### Computed volume per atom and density, crystals that contain germanium

The table lists the volume per atom and density of 9 crystals that contain germanium, calculated with optB86b-vdW in VASP. The formula alone fixes the mean atomic mass, so it is not a result of the calculations.

| crystal | volume per atom (Å³) | mean atomic mass (u) | density (g/cm³) |
|---|---|---|---|
| SiGe2 (I4_1/amd) | 22.5 | 58 | 4.3 |
| Al2Ge3 (Fmmm) | 18.2 | 54 | 5.0 |
| GePbP2 (R3m) | 27.9 | 85 | 5.1 |
| Ge3Se2S (P-3m1) | 21.4 | 68 | 5.3 |
| ZrTiGe2 (P2/m) | 17.7 | 71 | 6.7 |
| Cr3Ge (P6_3/mmc) | 12.1 | 57 | 7.8 |
| MnNiGe (P6_3/mmc) | 12.4 | 62 | 8.3 |
| MnFeNi2Ge2 (P-3m1) | 12.2 | 62 | 8.5 |
| HfTiGe2 (Amm2) | 17.4 | 93 | 8.8 |

The largest volume per atom belongs to GePbP2, at 27.9 Å³, and the smallest volume per atom to Cr3Ge, at 12.1 Å³. Crystals with a higher density mostly have a smaller volume per atom. Compare HfTiGe2 and Cr3Ge: HfTiGe2 has the higher density (8.8 g/cm³, 7.8 g/cm³), but the larger volume per atom (17.4 Å³, 12.1 Å³). The higher density of HfTiGe2 comes from its heavier atoms alone: mean atomic mass 93 u, compared with 57 u for Cr3Ge. This outweighs its larger volume per atom, since density is mass over volume per atom.